The minimum direct gaps of 14 crystals that contain bismuth were computed with HSE06@PBE in GPAW. The table collects the results. Before these calculations, the structures were relaxed with rev-vdW-DF2. The mean atomic mass is not a calculated result. It follows from the formula.

| crystal | structure | mean atomic mass (u) | minimum direct gap (eV) |
|---|---|---|---|
| BiI | C2/m | 167.94 | 0.96 |
| Bi2Te2Se | R3m | 150.43 | 0.76 |
| Ge2Bi3SbTe8 | Pm | 136.77 | 0.75 |
| Pb2Bi2Se5 | P-3m1 | 136.36 | 0.79 |
| Bi2SeO2 | R3m | 105.79 | 1.73 |
| AgBiTeCl2 | Cmcm | 103.07 | 2.62 |
| AgBiS2 | P3m1 | 95.24 | 2.44 |
| AgBiSeCl2 | Cmcm | 93.34 | 2.16 |
| TaPb2BiO6 | Pmm2 | 90.03 | 2.60 |
| GeBi3SbS7 | P3m1 | 87.15 | 0.97 |
| AgBiSCl2 | Cmcm | 83.96 | 2.18 |
| AgBiCl2O | Cmcm | 80.75 | 2.64 |
| InGe2BiS5 | P3m1 | 69.93 | 1.15 |
| Sr2TaBiO6 | Pmm2 | 66.12 | 3.31 |

Where the mean atomic mass is higher, the minimum direct gap is usually smaller. The tendency does not hold for AgBiTeCl2 and InGe2BiS5. Although the mean atomic mass of AgBiTeCl2 is higher (103.07 u against 69.93 u), its minimum direct gap is larger (2.62 eV against 1.15 eV). AgBiS2 and GeBi3SbS7 likewise depart from the trend. Of the two, AgBiS2 has the higher mean atomic mass (95.24 u and 87.15 u). The minimum direct gap of AgBiS2 (2.44 eV) is nonetheless larger than that of GeBi3SbS7 (0.97 eV). The minimum direct gap shows no steady trend down the group (AgBiSCl2 2.18 eV, AgBiSeCl2 2.16 eV, AgBiTeCl2 2.62 eV). The mean minimum direct gap is 2.57 eV over the 4 crystals that contain oxygen and 1.48 eV over the remaining ones. The largest minimum direct gap in the table is that of Sr2TaBiO6, 3.31 eV. The smallest is that of Ge2Bi3SbTe8, 0.75 eV.